Results for point defects in crystals that contain oxygen: maximum atomic spin moment and maximum gap near the Fermi level

Entries: 20 point defects in crystals that contain oxygen. Columns: maximum atomic spin moment and maximum gap near the Fermi level, as calculated with PW91 in SIESTA. Geometries come from an earlier relaxation with PBE.

```
crystal     crystal structure                                      defect  max. spin moment of an atom (μB)  max. gap near the Fermi level (eV)
MgZn2O3                  P3m1                                     16.7% N                              0.86                                0.31
BiFeO3                    R3c                  Pb-doped, cell of 30 atoms                              3.84                                0.36
ZnSnO3                    R-3                                    12.5% Cu                              0.60                                0.57
TaNbO5                 Pmn2_1                   N-doped, cell of 28 atoms                              0.60                                0.72
Ti3MnO8                P6_3mc   O vacancy (site 2 of 4), cell of 23 atoms                              3.49                                1.03
ZnO                  wurtzite                Zn vacancy, cell of 35 atoms                              0.28                                1.09
SnSiO4                 C222_1                Si vacancy, cell of 23 atoms                              1.05                                1.10
Li2HfWO6                   R3                  Ni-doped, cell of 40 atoms                              1.34                                1.24
Ta2O5                    Cmmm                  Mo-doped, cell of 28 atoms                              0.74                                1.29
ScInCdO4                  R3m                Cd vacancy, cell of 27 atoms                              0.49                                1.33
AlGa3O6                    R3                  Pb-doped, cell of 40 atoms                              0.22                                1.38
Nb2O5                    C2/c                Nb vacancy, cell of 27 atoms                              1.43                                1.62
Mg2TiGeO6                  R3                   N-doped, cell of 40 atoms                              0.68                                1.74
ZrHf3O8                 P-4m2                   V-doped, cell of 24 atoms                              1.00                                1.74
SiGeO4                 C222_1                                     12.5% N                              0.76                                2.53
CaV2O6                   C2/m           Ca interstitial, cell of 28 atoms                              0.52                                2.55
MgHfTa2O8                  C2  Ta vacancy (site 1 of 2), cell of 23 atoms                              1.11                                2.75
Mg2PbS3O12             P6_3/m            H interstitial, cell of 37 atoms                              0.75                                3.21
Zr3HfO8                 P-4m2                  Nb-doped, cell of 48 atoms                              0.74                                3.27
Hf2SiGeO8                 I-4  Hf vacancy (site 2 of 2), cell of 23 atoms                              0.74                                3.45
```

No clear link between the maximum gap near the Fermi level and the maximum atomic spin moment is visible here. The maximum atomic spin moment is largest for Pb-doped BiFeO3 and smallest for Pb-doped AlGa3O6, at 3.84 μB and 0.22 μB.